Crystals of space group Cm compared by band gap, mean nearest-neighbour distance and effective electron mass

The table lists the band gap, mean nearest-neighbour distance and effective electron mass of 10 crystals of space group Cm, which we calculate with r2SCAN+D3(BJ)-ATM in the unnamed code.

<table>
<tr><th>crystal</th><th>band gap (eV)</th><th>mean nearest-neighbour distance (Å)</th><th>electron mass (mₑ)</th></tr>
<tr><td>Nb2Br5Cl3</td><td>1.060</td><td>2.48</td><td>2.11</td></tr>
<tr><td>Nb2Br7Cl</td><td>1.067</td><td>2.52</td><td>1.94</td></tr>
<tr><td>NbReMoS6</td><td>0.603</td><td>2.40</td><td>0.82</td></tr>
<tr><td>Cs4GeSnICl11</td><td>1.977</td><td>2.68</td><td>0.56</td></tr>
<tr><td>B6PN5</td><td>1.623</td><td>1.60</td><td>0.44</td></tr>
<tr><td>Sc2AlGaN4</td><td>1.401</td><td>2.10</td><td>0.43</td></tr>
<tr><td>In3BiTe5Se</td><td>0.313</td><td>2.88</td><td>0.36</td></tr>
<tr><td>Zn3Ga3SbAs2S3</td><td>1.105</td><td>2.38</td><td>0.15</td></tr>
<tr><td>GaIn3Se4</td><td>0.871</td><td>2.57</td><td>0.13</td></tr>
<tr><td>In7AsP6</td><td>0.923</td><td>2.55</td><td>0.07</td></tr>
</table>

We find no clear connection between the band gap and the effective electron mass of these crystals. Averaged over the 3 crystals that contain niobium, the effective electron mass is 1.62 mₑ, compared with 0.31 mₑ for the rest. These calculations do not establish that every crystal listed can be synthesised. Some are known only as theoretical structures.